The table lists the volume per atom and formation energy of 7 crystals of space group Pc, calculated with PBEsol in VASP 6.6.1. No calculation is involved in the mean atomic mass. It is fixed by the formula.

```
crystal       volume per atom (Å³)  mean atomic mass (u)  formation energy (eV/atom)
Sn2Pb2TeSeS2                  27.1                   115                       -0.44
VMo3C2                        11.8                    60                       -0.31
ZrWO4                         10.9                    57                       -2.60
TiWO4                          9.9                    49                       -2.46
TaNbAs2                       17.1                   106                       -0.68
PdPtBr4                       26.7                   104                       -0.41
HfWO4                         10.8                    71                       -2.65
```

The volume per atom ranges from 9.9 Å³ for TiWO4 to 27.1 Å³ for Sn2Pb2TeSeS2. Across the table, volume per atom and mean atomic mass largely rise together. Compare VMo3C2 and HfWO4: volume per atom 11.8 Å³ and 10.8 Å³, mean atomic mass 60 u and 71 u. Despite the larger volume per atom, VMo3C2 has the lower mean atomic mass. Of the entries, 3 contain oxygen. Their mean volume per atom is 10.5 Å³, compared with 20.7 Å³ for the remainder.